Point defects in crystals that contain iodine and their calculated distance to the site's neighbours, change in volume per atom and maximum gap near the Fermi level

In a series of Quantum ESPRESSO calculations with PBE+D3(BJ), the distance to the site's neighbours, change in volume per atom and maximum gap near the Fermi level were determined for 10 point defects in crystals that contain iodine, and the table summarizes the outcome.

```
crystal	crystal structure	defect	mean distance to neighbours (Å)	change in volume (%)	max. gap near the Fermi level (eV)
BeI2	Ibam	25% B	2.3895	-2.1	2.001
CuI	P3m1	16.7% Te	2.5874	-1.9	0.708
CdI2	P3m1	4.17% Se	2.7183	-1.2	1.973
HgIBr	P-4m2	25% Te	2.7284	-0.2	0.492
SbSI	Pnma	Bi-doped, cell of 24 atoms	2.7452	0.5	1.551
CdHgI4	P-4m2	6.25% Te	2.7679	-1.4	1.057
MgCdI2Br2	Pmm2	25% Te	2.7750	1.3	1.718
BiI	C2/m	Br-doped, cell of 24 atoms	2.9429	-0.7	0.587
SbSeI	Pnma	Br-doped, cell of 24 atoms	2.9653	1.0	1.172
Sb2SeSI2	P2_1/m	25% Pb	3.1145	2.3	1.139
```

The change in volume per atom and the distance to the site's neighbours broadly rise together: crystals whose change in volume per atom is larger usually also have a larger distance to the site's neighbours. Not all crystals follow the trend, as HgIBr with 25% Te and CdHgI4 with 6.25% Te show. The change in volume per atom is larger for HgIBr with 25% Te (-0.2 % versus -1.4 %), but the distance to the site's neighbours of HgIBr with 25% Te, 2.7284 Å, is smaller than that of CdHgI4 with 6.25% Te, 2.7679 Å. Another exception is found when Bi-doped SbSI is compared with Br-doped BiI. With 0.5 % against -0.7 %, Bi-doped SbSI has the larger change in volume per atom of the two, yet its distance to the site's neighbours is smaller, namely 2.7452 Å as opposed to 2.9429 Å for Br-doped BiI. Of all the crystals listed, Sb2SeSI2 with 25% Pb shows the largest distance to the site's neighbours (3.1145 Å) and BeI2 with 25% B the smallest (2.3895 Å). If only the 3 crystals that contain antimony are considered, the average distance to the site's neighbours is 2.9417 Å, whereas the other crystals give an average of 2.7013 Å.